### Change in volume per atom, substitution energy and distance to the site's neighbours of selenium-doped crystals

I ran MACE-MPA-0 calculations in MACE for 6 selenium-doped crystals. The table gives their change in volume per atom, substitution energy and distance to the site's neighbours.

```
crystal,crystal structure,defect,change in volume (%),substitution energy (eV),mean distance to neighbours (Å)
TiO2,Pnma,"Se-doped, cell of 24 atoms",8.55,4.6,2.46
Ge3N4,P6_3/m,"Se-doped, cell of 28 atoms",3.70,2.3,2.38
LiCl,wurtzite,"Se-doped, cell of 36 atoms",1.47,3.3,2.48
SiC,P6_3mc,"Se-doped, cell of 48 atoms",0.75,4.7,1.96
BaLiP,P-62m,"Se-doped, cell of 27 atoms",0.74,-1.2,3.10
CaCdBiF,P4/nmm,"Se-doped, cell of 32 atoms",0.35,-1.6,3.03
```

Crystals with a larger distance to the site's neighbours mostly have a lower substitution energy. It is a tendency, not a strict rule. Se-doped TiO2 is one case that doesn't fit. Its distance to the site's neighbours of 2.46 Å is larger than the 2.38 Å of Se-doped Ge3N4. Its substitution energy of 4.6 eV is higher than the 2.3 eV of Se-doped Ge3N4. The largest distance to the site's neighbours belongs to Se-doped BaLiP, with 3.10 Å. The smallest belongs to Se-doped SiC, with 1.96 Å. These are neutral defects. The energies are given for atoms exchanged with the pure elements.